The following table reports calculated elastic constant C44 and maximum zone-centre phonon frequency without LO shift for 9 crystals of space group R-3m, obtained with PBE in CP2K 2026.2.

```
crystal,C44 (GPa),"max. phonon at Γ, no LO shift (cm⁻¹)"
TlCd3,6.0,112.5
ScTaC2,179.3,705.1
LiSbS2,22.5,284.8
YInN2,61.4,527.8
Pb2SeS,42.1,181.8
As,28.9,243.6
Al2PN,73.2,484.1
SiC,124.6,873.9
LiScS2,26.4,367.1
```

Among the crystals considered, ScTaC2 has the highest elastic constant C44 (179.3 GPa), whereas TlCd3 has the lowest elastic constant C44 (6.0 GPa). A higher elastic constant C44 is, for most of the crystals, accompanied by a higher maximum zone-centre phonon frequency without LO shift. This trend is not without exceptions. Pb2SeS has a higher elastic constant C44 than LiSbS2 (42.1 GPa against 22.5 GPa), yet its maximum zone-centre phonon frequency without LO shift is lower (181.8 cm⁻¹ against 284.8 cm⁻¹).